The following table contains the volume per atom, density and band gap of 13 crystals of four elements. These values were obtained by calculation with PBE, run in GPAW.

```
crystal      structure  volume per atom (Å³)  density (g/cm³)  band gap (eV)
KCuWN2           P-4m2                  17.1              6.1           0.00
Sr2TiRuO6         I4/m                  12.3              5.7           0.00
TaNbWC3           P3m1                  11.0             12.5           0.00
CaHgSnSe3          P-6                  34.9              4.7           0.36
Cu2Ag2BrCl3       Pmm2                  20.3              5.4           0.00
Al2GaAsP2        I-4m2                  21.9              3.3           1.60
SrMgTi2O6         I4mm                  13.5              3.7           2.57
AlCoNiRu         F-43m                  12.3              8.3           0.00
Cd3TeSeS          P3m1                  30.3              5.3           0.00
HfTi2SnS8         C222                  23.7              3.8           0.31
Cs4Sn3PbI12         Pm                  47.6              4.6           2.09
GeBiSbTe4           P2                  33.9              6.4           0.00
TiNbSi3Ge           C2                  14.9              5.5           0.00
```

The highest density in the table was that of TaNbWC3 (12.5 g/cm³), and the lowest was that of Al2GaAsP2 (3.3 g/cm³). Crystals with a larger band gap tended to have a lower density. This tendency did not hold for CaHgSnSe3 and HfTi2SnS8. Although CaHgSnSe3 had the larger band gap (0.36 eV against 0.31 eV), its density of 4.7 g/cm³ was higher than the 3.8 g/cm³ of HfTi2SnS8.